Using VASP, we computed the minimum direct gaps of 12 crystals that contain sulfur at the HSE06 level. The results are listed in the table. All calculations were performed on structures that had previously been relaxed with r2SCAN+D3(BJ). The mean atomic mass is included for reference and is fixed by the formula, independent of the calculations.

```
crystal,structure,minimum direct gap (eV),mean atomic mass (u)
ZrHfS4,P3m1,2.470,66.33
ZrSnS4,P-3m1,2.449,56.36
WSeS,P6_3mc,2.120,98.29
Bi2S3,Pnma,2.061,102.83
WMoSe3S,P2_1/m,1.814,91.46
Mo2Se3S,Imm2,1.542,76.81
SnSeS,Cm,1.508,76.58
W2Mo2Se3S5,P3m1,1.291,79.73
TiZnAs2S8,C2,1.273,43.30
TiSnSeS3,P3m1,0.914,56.95
NbIr2BiS8,Pmn2_1,0.895,78.57
Sc2Te2S,Cm,0.717,75.43
```

No systematic correlation between the mean atomic mass and the minimum direct gap is apparent in these data. Although the mean atomic mass is almost identical for SnSeS (76.58 u) and Sc2Te2S (75.43 u), the minimum direct gap differs markedly, at 1.508 eV and 0.717 eV, respectively.